# Maximum atomic spin moment and band gap on the k-point mesh calculated for crystals of space group Cmcm

For 14 crystals of space group Cmcm, we calculated the maximum atomic spin moment and band gap on the k-point mesh with r2SCAN, using VASP. The results are collected in the table below. The geometries were taken from a preceding relaxation with PBE+U. A gap below 0.1 eV counts as zero.

| crystal | max. spin moment of an atom (μB) | gap on the k-point mesh (eV) |
|---|---|---|
| MnCuHgO4 | 2.96 | 0.00 |
| CaCrSi2O7 | 2.04 | 0.29 |
| NaMgVO4 | 0.00 | 3.68 |
| ZrTlNiF7 | 1.79 | 3.06 |
| BaFe2B2O7 | 3.98 | 2.66 |
| KCrAgO3 | 2.08 | 0.00 |
| CsK2CrO3 | 2.67 | 0.86 |
| Fe4O3F5 | 4.10 | 0.00 |
| Rb4YCoO5 | 2.92 | 1.06 |
| CaLaCrO4 | 2.74 | 2.40 |
| KMnSnF7 | 4.63 | 2.32 |
| CrNi2O5 | 2.18 | 0.00 |
| HfCoAgF7 | 2.77 | 1.65 |
| Ca3CrIr2O9 | 2.64 | 0.00 |

Within this table, the maximum atomic spin moment and the band gap on the k-point mesh show no clear relation. Taking only the 11 crystals that contain oxygen, the mean band gap on the k-point mesh comes to 1.00 eV. Over all other entries it is 2.34 eV.